## Lattice parameter a, band gap, lattice parameter b and density, computed for crystals of space group I2_12_12_1

Values of lattice parameter a, band gap, lattice parameter b and density for 12 crystals of space group I2_12_12_1 are given below. They were computed with SIESTA using LDA.

| crystal | a (Å) | band gap (eV) | b (Å) | density (g/cm³) |
|---|---|---|---|---|
| ZnPbAsP | 5.762 | 0.000 | 5.8116 | 6.365 |
| ZnSiSbAs | 5.770 | 0.359 | 5.8336 | 5.026 |
| InAg5AuSn | 5.837 | 0.000 | 5.8382 | 11.469 |
| AlGaSbAs | 5.883 | 0.735 | 5.8853 | 4.803 |
| InCuPI | 5.689 | 0.166 | 5.9695 | 5.409 |
| CdSnAsP | 5.919 | 0.000 | 5.9847 | 5.369 |
| In4As3P | 6.010 | 0.000 | 6.0107 | 5.473 |
| ZnPbSbAs | 6.087 | 0.000 | 6.0753 | 6.792 |
| CdSiSbAs | 5.993 | 0.157 | 6.1122 | 5.333 |
| MgSiSbAs | 6.052 | 0.631 | 6.2070 | 3.952 |
| InAgPBr | 5.938 | 0.445 | 6.2282 | 5.184 |
| InAgTeSe | 6.143 | 0.000 | 6.2663 | 6.077 |

A larger lattice parameter b mostly goes with a larger lattice parameter a. One exception: lattice parameter b is 6.2282 Å for InAgPBr and 6.0753 Å for ZnPbSbAs, while lattice parameter a is 5.938 Å for InAgPBr and 6.087 Å for ZnPbSbAs, so the lattice parameter a of InAgPBr is smaller despite its larger lattice parameter b.

Another case: InCuPI has a larger lattice parameter b than ZnSiSbAs (5.9695 Å vs. 5.8336 Å), while the lattice parameter a of InCuPI (5.689 Å) is smaller than that of ZnSiSbAs (5.770 Å). The 3 crystals that contain zinc have a mean lattice parameter b of 5.9068 Å. For the others, the mean is 6.0558 Å. Lattice parameter b ranges from 5.8116 Å for ZnPbAsP to 6.2663 Å for InAgTeSe.